We have now calculated the band gap on the k-point mesh and net spin moment per atom for 8 crystals that contain lanthanum, using r2SCAN in VASP 6.6.1, and the results are collected in the table. Before these calculations, we relaxed all structures with PBE+U. A gap below 0.1 eV counts as zero.

| crystal | structure | gap on the k-point mesh (eV) | net moment per atom (μB) |
|---|---|---|---|
| NaLa4CoO8 | Cmmm | 0.6 | 0.00 |
| NaLaMnO4 | P4/nmm | 0.3 | 0.43 |
| La4Ti2VO12 | P-1 | 0.7 | 0.05 |
| BaLaCrO4 | Cmcm | 2.2 | 0.00 |
| Sr2LaMn3O7 | Pmmm | 0.0 | 0.99 |
| La4Ni3O10 | I4/mmm | 0.0 | 0.23 |
| La2FeNiO6 | P2_1/c | 0.0 | 0.60 |
| SrLaVO4 | Aem2 | 0.4 | 0.29 |

On the whole, the net spin moment per atom goes down as the band gap on the k-point mesh goes up, although some crystals may not fit the trend. A case that breaks the pattern is NaLaMnO4 next to La4Ni3O10. Its band gap on the k-point mesh is larger, 0.3 eV compared with 0.0 eV, and still its net spin moment per atom is larger, 0.43 μB compared with 0.23 μB.